The following 12 crystals that contain magnesium were calculated with PBEsol. The program was Quantum ESPRESSO. The table shows their volume per atom and band gap. The mean atomic mass depends only on the formula. It is therefore not an outcome of the calculations.

| crystal | structure | mean atomic mass (u) | volume per atom (Å³) | band gap (eV) |
|---|---|---|---|---|
| Mg6ZnO7 | R-3m | 23.1 | 9.4 | 3.508 |
| NaLiMgGeO4 | Cm | 23.9 | 9.8 | 3.087 |
| Sr2MgWO6 | Fm-3m | 47.9 | 12.2 | 2.919 |
| Ba3MgNb2O9 | P-3m1 | 51.1 | 13.5 | 2.839 |
| MgCrO4 | Cmcm | 23.4 | 12.1 | 2.350 |
| CaMg3CdO5 | Imm2 | 30.5 | 11.1 | 2.302 |
| MgCd2S3 | Imm2 | 57.6 | 24.0 | 1.646 |
| Mg2ZnHgSe2S2 | Amm2 | 67.1 | 24.0 | 1.166 |
| Mg3P2 | Pn-3m | 27.0 | 21.4 | 0.985 |
| MgHgNF | P3m1 | 64.5 | 15.9 | 0.000 |
| MgScPtSi | P6_3mc | 73.1 | 17.3 | 0.000 |
| MgAg | R-3m | 66.1 | 18.1 | 0.000 |

On the whole, the mean atomic mass is higher where the volume per atom is larger. This is a tendency, not a law. Compare MgCd2S3 and MgScPtSi. The volume per atom of MgCd2S3 is larger, at 24.0 Å³ against 17.3 Å³. Yet its mean atomic mass is lower: 57.6 u against 73.1 u. A similar volume per atom does not imply a similar mean atomic mass. For Sr2MgWO6 the values are 12.2 Å³ and 47.9 u. For MgCrO4 they are 12.1 Å³ and 23.4 u. We may divide the table into two groups. The 6 crystals that contain oxygen have a mean volume per atom of 11.3 Å³. The others have one of 20.1 Å³. We should keep in mind that PBEsol usually underestimates band gaps compared with measurement.